# Point defects in crystals that contain molybdenum: calculated maximum shift of a host atom, density of states near the Fermi level and outward shift of the neighbours

This memo covers 9 point defects in crystals that contain molybdenum. For each one the table gives the maximum shift of a host atom, density of states near the Fermi level and outward shift of the neighbours, calculated with rev-vdW-DF2 in VASP.

| crystal | crystal structure | defect | max. shift of a host atom (Å) | DOS within 0.4 eV of the Fermi level (states/eV per atom) | mean outward shift of neighbours (Å) |
|---|---|---|---|---|---|
| NbWMo2Se8 | P-6m2 | W-on-Mo antisite, cell of 36 atoms | 0.004 | 0.3 | 0.0 |
| VMoTe4 | P-6m2 | V vacancy, cell of 23 atoms | 0.050 | 0.4 | 0.0 |
| TaMoSe2S2 | P-6m2 | Se vacancy, cell of 23 atoms | 0.050 | 0.5 | 0.0 |
| Nb2WMoSe8 | Pmm2 | Nb vacancy (site 2 of 2), cell of 23 atoms | 0.070 | 0.3 | 0.0 |
| TiMoSeS3 | P3m1 | Mo-on-Se antisite (next to 3 Mo), cell of 36 atoms | 0.325 | 0.5 | -0.2 |
| Nb2Mo2Se7S | P3m1 | Se vacancy (site 4 of 7), cell of 35 atoms | 0.341 | 0.4 | 0.2 |
| ZrMoTe2Se2 | Pm | Se vacancy (site 2 of 2), cell of 23 atoms | 0.383 | 0.6 | -0.1 |
| TiMoS4 | P-6m2 | S-on-Ti antisite, cell of 24 atoms | 0.449 | 0.1 | 0.0 |
| ReMoSn2S8 | Pmm2 | Sn-on-S antisite (next to 1 Mo and 2 Sn), cell of 24 atoms | 1.124 | 0.3 | 0.1 |

No crystal in the table exceeds the Sn-on-S antisite in ReMoSn2S8 in maximum shift of a host atom (1.124 Å), and none falls below the W-on-Mo antisite in NbWMo2Se8 (0.004 Å). Maximum shift of a host atom and outward shift of the neighbours do not appear to be related in any obvious way here. Mean maximum shift of a host atom: 0.196 Å for the 6 crystals that contain selenium, 0.541 Å for the others.